For 7 point defects in crystals that contain molybdenum, the table gives maximum atomic spin moment and maximum gap near the Fermi level as calculated with rVV10 in VASP.

| crystal | crystal structure | defect | max. spin moment of an atom (μB) | max. gap near the Fermi level (eV) |
|---|---|---|---|---|
| WMo3Te7Se | P3m1 | Te vacancy (site 1 of 7), cell of 35 atoms | 0.6 | 0.22 |
| Mo2Te3Se | P3m1 | Te vacancy (site 2 of 6), cell of 35 atoms | 0.6 | 0.25 |
| MoCl3 | C2/m | Mo interstitial, cell of 33 atoms | 1.6 | 0.32 |
| WMo3Te8 | P-6m2 | Te vacancy (site 2 of 4), cell of 35 atoms | 0.5 | 0.36 |
| WMo3O12 | Pm | 2.08% P | 0.3 | 0.52 |
| W2Mo2TeSe7 | Cm | Bi-doped, cell of 48 atoms | 0.2 | 0.63 |
| WMoO6 | Pm | Ta-doped, cell of 32 atoms | 0.5 | 1.22 |

Of all entries, the Mo interstitial in MoCl3 has the largest maximum atomic spin moment (1.6 μB) and Bi-doped W2Mo2TeSe7 the smallest (0.2 μB). A larger maximum gap near the Fermi level tends to go with a smaller maximum atomic spin moment. The Mo interstitial in MoCl3 and the Te vacancy in WMo3Te7Se run against this: the Mo interstitial in MoCl3 has the larger maximum gap near the Fermi level (0.32 eV against 0.22 eV), yet its maximum atomic spin moment is larger (1.6 μB against 0.6 μB).